# Crystals that contain palladium: Poisson's ratio, bulk modulus, formation energy and Debye temperature

For this exercise, 9 crystals that contain palladium were calculated with MACE-MPA-0 in MACE 0.3.16, and the table gives their Poisson's ratio, bulk modulus, formation energy and Debye temperature.

```json
[
  {"crystal": "NiPd3Pt2Si3", "structure": "Pm", "Poisson's ratio": 0.376, "bulk modulus (GPa)": 183.9, "formation energy (eV/atom)": -0.66, "elastic Debye temperature (K)": 293.69},
  {"crystal": "SrPd3Pt2", "structure": "Cmmm", "Poisson's ratio": 0.313, "bulk modulus (GPa)": 116.1, "formation energy (eV/atom)": -0.47, "elastic Debye temperature (K)": 258.61},
  {"crystal": "In3Pd8Bi", "structure": "P-6m2", "Poisson's ratio": 0.413, "bulk modulus (GPa)": 114.9, "formation energy (eV/atom)": -0.43, "elastic Debye temperature (K)": 180.30},
  {"crystal": "PdPtTe4", "structure": "Pca2_1", "Poisson's ratio": 0.337, "bulk modulus (GPa)": 66.5, "formation energy (eV/atom)": -0.32, "elastic Debye temperature (K)": 188.07},
  {"crystal": "Cu2PdSn", "structure": "P2_1/m", "Poisson's ratio": 0.377, "bulk modulus (GPa)": 114.3, "formation energy (eV/atom)": -0.20, "elastic Debye temperature (K)": 241.71},
  {"crystal": "MnCo3Pd2Pt2", "structure": "Pmmm", "Poisson's ratio": 0.299, "bulk modulus (GPa)": 173.2, "formation energy (eV/atom)": -0.07, "elastic Debye temperature (K)": 350.85},
  {"crystal": "Fe2Co3Ni2Pd", "structure": "Pmm2", "Poisson's ratio": 0.297, "bulk modulus (GPa)": 182.4, "formation energy (eV/atom)": -0.01, "elastic Debye temperature (K)": 450.65},
  {"crystal": "Ni2PdPt", "structure": "R3m", "Poisson's ratio": 0.337, "bulk modulus (GPa)": 201.9, "formation energy (eV/atom)": 0.03, "elastic Debye temperature (K)": 336.04},
  {"crystal": "Co5AgPd", "structure": "P2_1/m", "Poisson's ratio": 0.302, "bulk modulus (GPa)": 165.3, "formation energy (eV/atom)": 0.19, "elastic Debye temperature (K)": 401.79}
]
```

On the whole, a higher formation energy goes with a higher Debye temperature in this table. A case that runs against it is PdPtTe4, whose formation energy of -0.32 eV/atom exceeds the -0.66 eV/atom of NiPd3Pt2Si3, while its Debye temperature of 188.07 K is lower than the value for NiPd3Pt2Si3, 293.69 K. Of the crystals in the table, 3 contain cobalt. Their mean formation energy is 0.04 eV/atom, compared with -0.34 eV/atom for all the others.

It is worth remembering that calculations like these do not show which of the crystals can be made. Some exist only on paper.